Listed here are 11 crystals that contain tin together with their volume per atom and maximum zone-centre phonon frequency without LO shift, which were computed with SevenNet-0 using SevenNet. The mean atomic mass is fixed by the formula of each crystal and is therefore not a calculated quantity.

```json
[
  {"crystal": "ErAgSn (half-Heusler)", "volume per atom (Å³)": 25.35, "max. phonon at Γ, no LO shift (cm⁻¹)": 138.1, "mean atomic mass (u)": 131.3},
  {"crystal": "MgAuSn (P6_3mc)", "volume per atom (Å³)": 22.87, "max. phonon at Γ, no LO shift (cm⁻¹)": 191.7, "mean atomic mass (u)": 113.3},
  {"crystal": "Sn2SeS (P4/mmm)", "volume per atom (Å³)": 26.42, "max. phonon at Γ, no LO shift (cm⁻¹)": 69.1, "mean atomic mass (u)": 87.1},
  {"crystal": "Rb2SrSnBr6 (P2_1/c)", "volume per atom (Å³)": 39.37, "max. phonon at Γ, no LO shift (cm⁻¹)": 144.5, "mean atomic mass (u)": 85.7},
  {"crystal": "SrHfSnPbO6 (P4/mmm)", "volume per atom (Å³)": 14.11, "max. phonon at Γ, no LO shift (cm⁻¹)": 761.4, "mean atomic mass (u)": 68.8},
  {"crystal": "Mn6InSnC2 (P4/mmm)", "volume per atom (Å³)": 12.04, "max. phonon at Γ, no LO shift (cm⁻¹)": 513.3, "mean atomic mass (u)": 58.7},
  {"crystal": "ZrHf2SnO8 (Amm2)", "volume per atom (Å³)": 11.60, "max. phonon at Γ, no LO shift (cm⁻¹)": 677.5, "mean atomic mass (u)": 57.9},
  {"crystal": "Ti2SnPbO6 (R32)", "volume per atom (Å³)": 12.38, "max. phonon at Γ, no LO shift (cm⁻¹)": 748.5, "mean atomic mass (u)": 51.8},
  {"crystal": "BaCaSnO4 (Cmc2_1)", "volume per atom (Å³)": 15.69, "max. phonon at Γ, no LO shift (cm⁻¹)": 673.5, "mean atomic mass (u)": 51.4},
  {"crystal": "TiSnF6 (Fm-3m)", "volume per atom (Å³)": 19.91, "max. phonon at Γ, no LO shift (cm⁻¹)": 534.0, "mean atomic mass (u)": 35.1},
  {"crystal": "SnSO5 (Pnma)", "volume per atom (Å³)": 15.54, "max. phonon at Γ, no LO shift (cm⁻¹)": 1166.9, "mean atomic mass (u)": 33.0}
]
```

The maximum zone-centre phonon frequency without LO shift and the mean atomic mass tend to move in opposite directions: where the maximum zone-centre phonon frequency without LO shift is higher, the mean atomic mass is mostly lower. The tendency does not hold for every pair. SrHfSnPbO6 has the higher maximum zone-centre phonon frequency without LO shift (761.4 cm⁻¹ against 534.0 cm⁻¹ for TiSnF6), yet its mean atomic mass of 68.8 u is higher than that of TiSnF6, at 35.1 u.